# Maximum gap near the Fermi level and maximum atomic spin moment of titanium-doped crystals

Here we look at 8 titanium-doped crystals. For each one, HSE06 calculations in the unnamed code gave the maximum gap near the Fermi level and maximum atomic spin moment shown in the table. The crystal structures were relaxed beforehand with another method, r2SCAN.

```
crystal    crystal structure                      defect  max. gap near the Fermi level (eV)  max. spin moment of an atom (μB)
LuGaO3                P6_3cm  Ti-doped, cell of 30 atoms                                 4.3                             0.737
YVO4                  I4_1/a  Ti-doped, cell of 24 atoms                                 3.5                             0.342
CaWO4                 I4_1/a  Ti-doped, cell of 24 atoms                                 3.3                             0.758
MgInAg2F7               Imma  Ti-doped, cell of 44 atoms                                 2.5                             0.772
Zn2AlCuS4              I-42m  Ti-doped, cell of 40 atoms                                 2.4                             0.840
BiFeO3                   R3c  Ti-doped, cell of 30 atoms                                 1.5                             3.992
GaCuSe2                I-42d  Ti-doped, cell of 32 atoms                                 1.5                             0.881
GaAlSb2                I-42d  Ti-doped, cell of 40 atoms                                 1.3                             1.005
```

As a rule, the larger the maximum atomic spin moment, the smaller the maximum gap near the Fermi level, though not without exceptions. One pair that goes against it is Ti-doped LuGaO3 (maximum atomic spin moment 0.737 μB, maximum gap near the Fermi level 4.3 eV) and Ti-doped YVO4 (maximum atomic spin moment 0.342 μB, maximum gap near the Fermi level 3.5 eV). Ti-doped LuGaO3 has the larger maximum atomic spin moment, yet its maximum gap near the Fermi level is larger. Take the 4 crystals that contain oxygen. Their mean maximum gap near the Fermi level is 3.1 eV, against 1.9 eV for the others. Among these crystals, Ti-doped GaAlSb2 has the smallest maximum gap near the Fermi level (1.3 eV) and Ti-doped LuGaO3 the largest (4.3 eV).